Here we have 12 crystals that contain arsenic. For each one, the mean nearest-neighbour distance, transverse speed of sound, band gap and entropy at 298 K were calculated with PBEsol in VASP.

| crystal | structure | mean nearest-neighbour distance (Å) | transverse speed of sound (km/s) | band gap (eV) | entropy at 298 K (J/(K·mol of atoms)) |
|---|---|---|---|---|---|
| NaSnAs | P6_3mc | 2.81 | 2.0 | 0.211 | 42.2 |
| GaIn2As3 | I-4m2 | 2.56 | 2.3 | 0.000 | 37.3 |
| In2AsP | R3m | 2.57 | 2.3 | 0.000 | 35.4 |
| Na4MgZn3As4 | I-42m | 2.73 | 2.4 | 0.482 | 36.3 |
| Y4BiAs3 | Pm-3m | 2.94 | 2.7 | 0.000 | 36.7 |
| Ga3AlAs4 | R3m | 2.45 | 2.9 | 0.637 | 31.5 |
| Li2CuAs | P6_3/mmc | 2.49 | 3.1 | 0.000 | 27.6 |
| CaFe2As2 | I4/mmm | 2.45 | 3.3 | 0.000 | 28.4 |
| Ga4AsP3 | P-4m2 | 2.37 | 3.4 | 1.297 | 27.9 |
| Y4AsP3 | Pm-3m | 2.82 | 3.5 | 0.000 | 29.0 |
| Sc2AsP | P4/mmm | 2.67 | 3.8 | 0.000 | 26.1 |
| B3SbAs2 | Imm2 | 2.09 | 4.4 | 0.730 | 17.4 |

Put the transverse speed of sound next to the entropy at 298 K. Where the transverse speed of sound is higher, the entropy at 298 K is mostly lower. Not every pair follows this. For Y4AsP3, the transverse speed of sound is 3.5 km/s, above the 3.1 km/s of Li2CuAs. But the entropy at 298 K of Y4AsP3 is 29.0 J/(K·mol of atoms), which is higher than the 27.6 J/(K·mol of atoms) of Li2CuAs.